We calculated the density of states near the Fermi level and defect formation energy for 15 point defects in crystals that contain titanium and collected the results in the table below. The method was r2SCAN, and the program was GPAW.

\begin{tabular}{lrrrr}
\hline
crystal & crystal structure & defect & DOS within 0.4 eV of the Fermi level (states/eV per atom) & defect formation energy (eV) \\
\hline
YTiGe & P4/nmm & Y vacancy, cell of 23 atoms & 0.971 & 3.5 \\
TiRh3 & Cu3Au type & Rh vacancy, cell of 31 atoms & 0.873 & 1.7 \\
TiNbAl5Cu & P4/mmm & Cu vacancy, cell of 31 atoms & 0.634 & 1.2 \\
Ti3AlC & Pm-3m & O interstitial, cell of 41 atoms & 0.605 & -4.2 \\
TiSb2 & I4/mcm & Ti interstitial, cell of 25 atoms & 0.525 & 2.9 \\
TiCrC2 & R-3m & Cr vacancy, cell of 27 atoms & 0.476 & 4.4 \\
TiAl2 & I4\_1/amd & Ti vacancy, cell of 23 atoms & 0.421 & 2.3 \\
ZrTi4N5 & C2/m & Zr-on-Ti antisite (site 1 of 2), cell of 30 atoms & 0.400 & 0.3 \\
TiAl6Mo & C2/m & Mo-on-Al antisite (next to 8 Al, 2 Mo and 2 Ti), cell of 24 atoms & 0.384 & 1.5 \\
TiAl5Co & P4/mmm & Ti vacancy, cell of 27 atoms & 0.362 & 1.6 \\
ZrTiN2 & P-6m2 & Zr vacancy, cell of 35 atoms & 0.302 & 3.6 \\
TiTa3Si8 & C222 & Ta vacancy (10-fold site), cell of 23 atoms & 0.258 & 3.3 \\
Hf2TiC2N & I4mm & C vacancy (next to 5 Hf and 1 Ti), cell of 29 atoms & 0.242 & 1.6 \\
ZrTiCN & P4/mmm & Ti vacancy, cell of 31 atoms & 0.222 & 4.2 \\
HfTiC2 & R-3m & Ti-on-Hf antisite, cell of 28 atoms & 0.140 & 0.3 \\
\hline
\end{tabular}

We also compared the density of states near the Fermi level with the defect formation energy, but in this table the two showed no clear relation. The mean defect formation energy was 0.5 eV for the 5 crystals that contain aluminium and 2.6 eV for all the others.